Electron affinity, band gap and ionisation energy for a set of films with (110) faces

Below are the electron affinity, band gap and ionisation energy of 15 films with (110) faces. All values come from WC calculations run in SIESTA. For the structures, we relied on a prior relaxation with PBEsol.

```
crystal,crystal structure,film,electron affinity (eV),band gap (eV),ionisation energy (eV)
AlAs(110),zinc blende,6.0 Å,5.1,0.2,5.28
HgS(110),zinc blende,12.5 Å,4.7,0.6,5.33
HgSe(110),zinc blende,8.8 Å,4.6,0.8,5.37
SiGeO4(110),C222_1,15.0 Å,4.3,3.9,8.27
MgSiAs2(110),I-42d,8.4 Å,4.2,0.9,5.09
InAs(110),zinc blende,10.8 Å,4.1,0.7,4.83
Ge3Sn(110),C2/m,"11.9 Å, H-capped",3.9,0.5,4.33
TiPdSi(110),half-Heusler,10.3 Å,3.7,0.2,3.91
GaCuTe2(110),I-42d,4.2 Å,3.6,1.3,4.92
ScPdSb(110),half-Heusler,8.9 Å,3.5,0.1,3.69
ZrPtGe(110),half-Heusler,10.8 Å,3.5,0.2,3.69
SiGe(110),zinc blende,"7.9 Å, H-capped",3.3,1.2,4.55
SiC(110),zinc blende,"7.7 Å, H-capped",3.2,2.0,5.14
SnC(110),zinc blende,"7.1 Å, H-capped",2.4,2.1,4.51
LaTaN2O(110),Fmmm,5.6 Å,1.9,2.0,3.89
```

As a rule of thumb for this table, the larger the electron affinity, the higher the ionisation energy, although the trend is not strict. The trend does not hold for Ge3Sn(110) and SiC(110). The electron affinity is 3.9 eV for Ge3Sn(110) and 3.2 eV for SiC(110), while the ionisation energy is 4.33 eV for Ge3Sn(110), which is lower than the 5.14 eV of SiC(110).